CP2K was used with PBE to calculate the surface energy and work function of the 19 films with (10-10) faces tabulated below.

\begin{tabular}{lrrrr}
\hline
crystal & crystal structure & film & surface energy (J/m²) & work function (eV) \\
\hline
PtPb(10-10) & NiAs type & 3.8 Å & 0.67 & 4.01 \\
K5AuSb2(10-10) & R-3m & 6.9 Å & 0.35 & 2.46 \\
CoNi2Si6(10-10) & P-3m1 & 9.9 Å & 1.54 & 4.75 \\
NbN(10-10) & NiAs type & 12.8 Å & 2.28 & 3.41 \\
RhBi(10-10) & NiAs type & 14.5 Å & 0.79 & 4.27 \\
Sc2Al(10-10) & P6\_3/mmc & 12.7 Å & 1.43 & 3.64 \\
LaY(10-10) & R-3m & 7.4 Å & 0.93 & 3.00 \\
Pt(10-10) & hcp & 7.2 Å & 1.40 & 5.72 \\
ZrHf(10-10) & R-3m & 6.4 Å & 1.63 & 3.68 \\
InTl(10-10) & R-3m & 5.0 Å & 0.32 & 3.84 \\
TaN(10-10) & P-62m & 10.6 Å & 3.36 & 3.84 \\
RuMoP(10-10) & P-62m & 21.0 Å & 2.48 & 3.82 \\
In2Bi(10-10) & P6\_3/mmc & 9.5 Å & 0.31 & 3.97 \\
Hf(10-10) & hcp & 11.1 Å & 1.92 & 3.98 \\
NbC(10-10) & NiAs type & 8.1 Å & 2.50 & 3.50 \\
Al(10-10) & hcp & 14.8 Å & 0.84 & 4.19 \\
HfSiC2(10-10) & P6\_3mc & 14.6 Å & 1.43 & 4.32 \\
Ti3CN2(10-10) & P-3m1 & 7.9 Å & 2.97 & 3.89 \\
Nb2SiN3(10-10) & P-3m1 & 5.0 Å & 1.80 & 4.08 \\
\hline
\end{tabular}

Within this table, work function and surface energy show no clear relationship.